The volume per atom and band gap of crystals that contain sulfur

Using PBE in GPAW, we calculated the volume per atom and band gap of 8 crystals that contain sulfur, and the results are collected in the table below.

```
crystal           volume per atom (Å³)  band gap (eV)
Zn3SO2 (Imm2)                     14.5            0.5
SnS2O6 (Pa-3)                     14.8            2.0
Cr2CuS4 (spinel)                  17.1            0.0
Zn5CdTeS5 (P3m1)                  22.4            0.0
MnGa2S4 (I-4)                     22.5            1.2
Pb2SeS (Pmmn)                     28.5            0.4
BaS (CsCl type)                   28.7            1.5
Pb4Se3S (P4/mmm)                  29.2            0.3
```

There is no obvious pattern linking the band gap to the volume per atom in this set.